For 10 crystals that contain gallium, elastic constant C12, elastic constant C13 and longitudinal speed of sound were calculated with PET-OMAD-S using UPET. The results are given below.

```
crystal     structure  C12 (GPa)  C13 (GPa)  longitudinal speed of sound (km/s)
Sc3GaIn4N8       P3m1        116     101.02                                6.12
GaIn2N3          P3m1         98      85.11                                5.75
Zr2Al3Ga3       I-4m2         56      57.05                                5.70
Al3Ga2BAs6       P3m1         53      36.97                                5.32
Ga3As2P          P3m1         43      33.93                                4.92
AlGaSbAs          R3m         31      30.52                                4.49
Hf3Ga2Cu4       P-62m         84     104.88                                4.40
Ga7Sb3As4          R3         33      25.84                                4.30
CaZnGaPt          R3m         93      28.73                                3.62
CaGa2Se4          I-4         19      20.05                                3.13
```

Crystals with a higher elastic constant C13 mostly have a higher longitudinal speed of sound as well. Hf3Ga2Cu4 and Zr2Al3Ga3 deviate from this tendency. Hf3Ga2Cu4 has the higher elastic constant C13 of the two (104.88 GPa against 57.05 GPa), yet its longitudinal speed of sound is lower than that of Zr2Al3Ga3 (4.40 km/s against 5.70 km/s). For the subset of 4 crystals that contain arsenic, the average elastic constant C13 is 31.81 GPa. The complementary subset averages 66.14 GPa.

Calculations of this kind do not show whether all of these crystals can be made. Some of them exist only on paper.